### Computed formation energy, minimum optical phonon frequency, volume per atom and maximum zone-centre phonon frequency without LO shift for crystals that contain aluminium

The table lists the formation energy, minimum optical phonon frequency, volume per atom and maximum zone-centre phonon frequency without LO shift of 8 crystals that contain aluminium, calculated with PET-OMat-S+D3(BJ) in UPET 0.3.1.

| crystal | formation energy (eV/atom) | min. optical phonon at Γ (cm⁻¹) | volume per atom (Å³) | max. phonon at Γ, no LO shift (cm⁻¹) |
|---|---|---|---|---|
| YSc2AlN4 (I-4m2) | -1.6929 | -194.7 | 11.524 | 633 |
| Sc3Al2GaN6 (Amm2) | -1.4518 | -188.1 | 11.798 | 809 |
| YAlGa2N4 (I-4) | -0.9919 | 177.5 | 12.631 | 640 |
| ScAlInN3 (P2_1) | -1.1110 | 124.3 | 13.228 | 688 |
| Al2GaP2N (I-4m2) | -0.6267 | 104.0 | 16.248 | 513 |
| Al2BAsP2 (I-4m2) | -0.2283 | 94.8 | 17.803 | 643 |
| Al3Ga5Se8 (P3m1) | -0.5965 | 12.8 | 24.476 | 407 |
| AlIn2As2P (I-4m2) | -0.2460 | 55.9 | 25.492 | 356 |

Where the formation energy is higher, the volume per atom is usually larger too. YAlGa2N4 and ScAlInN3 do not follow this: YAlGa2N4 has the higher formation energy (-0.9919 eV/atom against -1.1110 eV/atom), but its volume per atom is smaller (12.631 Å³ against 13.228 Å³). The volume per atom ranges from 11.524 Å³ for YSc2AlN4 to 25.492 Å³ for AlIn2As2P. Crystals that contain nitrogen, 5 in total, average 13.086 Å³ in volume per atom. The remaining crystals average 22.590 Å³.

Phonon table: negative frequencies are imaginary and show that the structure is not stable in this form.